# The density of states near the Fermi level and maximum atomic spin moment of point defects in crystals that contain silicon

The density of states near the Fermi level and maximum atomic spin moment of 11 point defects in crystals that contain silicon are listed below. They were computed with CP2K, using PBE. Before these calculations, the structures were relaxed with PBEsol.

```
crystal,crystal structure,defect,DOS within 0.4 eV of the Fermi level (states/eV per atom),max. spin moment of an atom (μB)
La2MnCoSi2,P-4m2,"Ca-doped, cell of 24 atoms",0.86,0.000
TiCoSi,P-62m,16.7% Ru,0.67,0.132
Co3PtSi4,R3,12.5% Ni,0.54,0.335
Co3RuSi4,R3,12.5% Al,0.51,0.472
HfCoNiSi2,I-4m2,20% Au,0.55,0.549
ZrTiCoSi2,I-4m2,"Hf-doped, cell of 25 atoms",0.77,0.772
TaMnSi,P-62m,"As-doped, cell of 27 atoms",0.67,0.930
W3MoSi8,P2/m,"Mn-doped, cell of 24 atoms",0.17,1.042
LaMn2Si2,I4/mmm,"25% Sb, −1.5% biaxial strain in the (001) plane",0.56,2.179
ScMnSi,P-62m,16.7% As,0.55,2.513
Mn2CdSi,P4/mmm,25% In,0.62,2.611
```

In this table, the density of states near the Fermi level and the maximum atomic spin moment show no clear relation. HfCoNiSi2 with 20% Au and LaMn2Si2 with 25% Sb are close in density of states near the Fermi level (0.55 states/eV per atom, 0.56 states/eV per atom). They differ clearly in maximum atomic spin moment (0.549 μB, 2.179 μB). Of all crystals in the table, Mn2CdSi with 25% In has the largest maximum atomic spin moment, at 2.611 μB. The smallest maximum atomic spin moment belongs to Ca-doped La2MnCoSi2, at 0.000 μB. The mean maximum atomic spin moment is 0.377 μB for the 6 crystals that contain cobalt. It is 1.855 μB for the remaining crystals.